The table lists 10 films with (111) faces with their density of states near the Fermi level and work function. We calculated these values with PBEsol, using VASP.

```
crystal        crystal structure                    film  DOS within 0.2 eV of the Fermi level (states/eV per atom)  work function (eV)
CoCu3(111)            Cu3Au type                   4.1 Å                                                       1.23                 4.9
Al2Cu(111)          antifluorite                   6.6 Å                                                       0.55                 4.3
GdPt3(111)            Cu3Au type                   7.1 Å                                                       0.92                 4.5
Sc9Al2In(111)                  –  8 Å, Al at the surface                                                       1.54                 3.7
TiAl3(111)                     –  9 Å, Al at the surface                                                       0.42                 4.4
Fe(111)                      bcc                   4.0 Å                                                       1.17                 4.0
GaNi3(111)            Cu3Au type                   6.1 Å                                                       1.09                 4.9
In3W(111)                      –   9 Å, W at the surface                                                       1.33                 4.4
Fe6AuPt(111)                   –  8 Å, Au at the surface                                                       1.10                 5.0
Mg3Cd(111)            Cu3Au type                  10.2 Å                                                       0.48                 4.0
```

The work function reaches its maximum of 5.0 eV for Fe6AuPt(111). Its minimum, 3.7 eV, belongs to Sc9Al2In(111). We find no clear trend between the work function and the density of states near the Fermi level. For the 3 crystals that contain aluminium, the work function averages 4.1 eV. For the others, it averages 4.5 eV.